Table of minimum direct gaps for crystals of space group C2/m

My calculations with HSE06@PBE in GPAW gave the minimum direct gaps of the 10 crystals of space group C2/m shown in the table. Before these calculations, I had relaxed the crystal structures with r2SCAN. The column with the mean atomic mass only depends on the formula, so it is not a calculated result.

| crystal | mean atomic mass (u) | minimum direct gap (eV) |
|---|---|---|
| In6Br5Cl | 94 | 1.530 |
| C | 12 | 5.633 |
| Hf2N2O | 80 | 3.502 |
| MgZnSiO4 | 26 | 5.318 |
| Cd3SiGe2N6 | 50 | 2.352 |
| TlAu3S2 | 143 | 1.391 |
| WPb2O5 | 85 | 4.352 |
| Ge4Te2SeS | 82 | 0.562 |
| Pb6SeS5 | 124 | 0.787 |
| ZrHfO4 | 56 | 6.290 |

As far as I can see, the mean atomic mass tends to be lower where the minimum direct gap is larger, with some exceptions. I noticed at least one case that does not fit. With 1.530 eV, the minimum direct gap of In6Br5Cl is larger than the 0.562 eV of Ge4Te2SeS, but the mean atomic mass of In6Br5Cl is higher, at 94 u against 82 u. Likewise, WPb2O5 has a larger minimum direct gap than Cd3SiGe2N6 (4.352 eV and 2.352 eV), while the mean atomic mass I calculated for WPb2O5, 85 u, is higher than the 50 u I got for Cd3SiGe2N6. If I only take the 3 crystals that contain sulfur, the mean minimum direct gap is 0.913 eV. The other crystals give a mean of 4.140 eV.